Computed mean nearest-neighbour distance and density of states near the Fermi level across crystals that contain titanium

The following table gives mean nearest-neighbour distance and density of states near the Fermi level for each of 7 crystals that contain titanium, as calculated at the revTPSS level in VASP 6.6.1.

| crystal | mean nearest-neighbour distance (Å) | DOS within 0.2 eV of the Fermi level (states/eV per atom) |
|---|---|---|
| Ba2TiTaO6 (Fm-3m) | 2.1939 | 0.218 |
| Ti5Al2C3 (R-3m) | 2.2539 | 0.338 |
| TiNbWN3 (P3m1) | 2.1377 | 0.421 |
| TiAl3 (Cu3Au type) | 2.7932 | 0.580 |
| TiCu3 (Fm-3m) | 2.5289 | 0.735 |
| Ti3Al3Ru2 (Pmm2) | 2.6048 | 0.763 |
| TiRh (CsCl type) | 2.6638 | 1.382 |

When the crystals are compared pairwise, the one with the higher density of states near the Fermi level mostly has the larger mean nearest-neighbour distance too. Not every pair follows the rule. For Ti3Al3Ru2 the density of states near the Fermi level is 0.763 states/eV per atom and for TiAl3 it is 0.580 states/eV per atom, yet the mean nearest-neighbour distance of Ti3Al3Ru2 (2.6048 Å) is smaller than that of TiAl3 (2.7932 Å). At the upper end of the mean nearest-neighbour distance column stands TiAl3 with 2.7932 Å. At the lower end stands TiNbWN3 with 2.1377 Å.